## Lattice parameter c, volume per atom and density in a set of crystals of the NiAs type

This table reports calculated lattice parameter c, volume per atom and density for 16 crystals of the NiAs type. The calculations were made with PET-OMAD-S in UPET.

| crystal | c (Å) | volume per atom (Å³) | density (g/cm³) |
|---|---|---|---|
| LuSe | 7.2263 | 21.902 | 9.63 |
| LuTe | 7.9077 | 26.520 | 9.47 |
| CuSn | 4.9780 | 18.246 | 8.29 |
| SbTe | 8.5572 | 29.153 | 7.10 |
| CdAs | 5.9160 | 22.073 | 7.05 |
| InAs | 6.8273 | 23.044 | 6.84 |
| AsTe | 7.6177 | 24.748 | 6.79 |
| ZrC | 5.2104 | 12.686 | 6.76 |
| TiSb | 6.1764 | 21.316 | 6.61 |
| TiSn | 6.7356 | 21.383 | 6.47 |
| GaAs | 6.2813 | 18.981 | 6.33 |
| BaO | 6.5653 | 20.148 | 6.32 |
| GaSe | 6.6320 | 20.553 | 6.01 |
| TiAs | 6.2423 | 17.049 | 5.98 |
| BAs | 5.3178 | 12.398 | 5.74 |
| AlAs | 5.9308 | 18.021 | 4.70 |

- The lattice parameter c is largest for SbTe and smallest for CuSn, with values of 8.5572 Å and 4.9780 Å.
- The table shows a general trend of larger lattice parameters c in crystals with larger volumes per atom.
- The tendency does not hold for CdAs and BaO. The volume per atom is 22.073 Å³ for CdAs and 20.148 Å³ for BaO, so it is larger for CdAs, whereas the lattice parameter c of CdAs (5.9160 Å) is smaller than that of BaO (6.5653 Å).
- For BAs 5.3178 Å, AlAs 5.9308 Å, GaAs 6.2813 Å, InAs 6.8273 Å, which varies only one element down a group of the periodic table, the lattice parameter c rises from each member to the next.
- Crystals that contain tellurium, of which there are 3, average 8.0275 Å in lattice parameter c, while the others average 6.1569 Å.